**Minimum direct gaps in crystals that contain sulfur, computed values**

For 15 crystals that contain sulfur, minimum direct gaps were computed using HSE06@PBE in GPAW, and the results are collected below. Before these calculations, all structures had been relaxed using rev-vdW-DF2. No calculation lies behind the mean atomic mass. It is fixed by the composition in the formula.

| crystal | mean atomic mass (u) | minimum direct gap (eV) |
|---|---|---|
| Pb2SeS (P4/mmm) | 131.4 | 0.61 |
| Ge2Sn2TeSe2S (Pm) | 87.5 | 0.76 |
| Sr2Pb2SO3 (Fmm2) | 83.7 | 1.28 |
| W3MoSe4S4 (Pmm2) | 91.0 | 1.30 |
| HfPtSe3S (Pm) | 107.1 | 1.31 |
| HfSnSe2S2 (P3m1) | 86.5 | 1.65 |
| Sn3Se2S4 (P3m1) | 71.4 | 1.79 |
| CdPbSeS (P6_3mc) | 107.7 | 1.90 |
| W3MoS8 (Pmm2) | 75.3 | 1.98 |
| WMoSe3S (P3m1) | 91.5 | 2.05 |
| CdZnS2 (P-6m2) | 60.5 | 2.05 |
| CdSnP2S6 (R-3) | 48.5 | 2.15 |
| WS2 (P6_3/mmc) | 82.7 | 2.33 |
| Al2SeS (P-6m2) | 41.2 | 3.12 |
| SrSiS2F2 (Pmn2_1) | 36.3 | 3.87 |

Between Pb2SeS (0.61 eV) and SrSiS2F2 (3.87 eV) lies the whole spread of minimum direct gap in this table. Sorting by mean atomic mass puts the crystals roughly, but not strictly, in order of falling minimum direct gap. CdPbSeS and Sr2Pb2SO3 go against this: CdPbSeS has the higher mean atomic mass (107.7 u against 83.7 u), yet its minimum direct gap is larger, 1.90 eV against 1.28 eV.